The table that follows reports the change in volume per atom and substitution energy of 13 silicon-doped crystals, each calculated with r2SCAN in the unnamed code.

| crystal | crystal structure | defect | change in volume (%) | substitution energy (eV) |
|---|---|---|---|---|
| LiTaO3 | R3c | Si-doped, cell of 40 atoms | 4.059 | 9.572 |
| AlGa7N8 | Cm | Si-doped, cell of 48 atoms | 3.204 | 6.057 |
| ZnSe | wurtzite | Si-doped, cell of 36 atoms | 1.570 | 3.179 |
| ZnS | P6_3mc | Si-doped, cell of 48 atoms | 0.578 | 4.831 |
| GaCuSe2 | P-4m2 | Si-doped, cell of 32 atoms | 0.438 | 1.996 |
| Cu3PSe4 | I-42m | Si-doped, cell of 32 atoms | 0.089 | -1.328 |
| AlIn2As3 | P3m1 | Si-doped, cell of 48 atoms | -0.195 | 1.682 |
| Nb2AsP | Imm2 | Si-doped, cell of 36 atoms | -0.213 | 1.006 |
| AlInBiAs | R3m | Si-doped, cell of 28 atoms | -0.267 | 1.575 |
| AlFeCo2 | Heusler | Si-doped, cell of 32 atoms | -0.460 | -0.404 |
| Cu2ZnSnSe4 | I-42m | Si-doped, cell of 32 atoms | -0.479 | 2.434 |
| PtSb2 | Pa-3 | Si-doped, cell of 48 atoms | -0.852 | 0.570 |
| Ba2In2O5 | Ima2 | Si-doped, cell of 36 atoms | -2.919 | -1.619 |

As a rule, though not without exceptions, a higher substitution energy goes along with a larger change in volume per atom in this set. An exception is Si-doped Cu2ZnSnSe4: its substitution energy is higher than that of Si-doped Cu3PSe4 (2.434 eV against -1.328 eV), yet its change in volume per atom is smaller (-0.479 % against 0.089 %).

All defects considered are neutral, with energies given for atoms exchanged with the pure elements.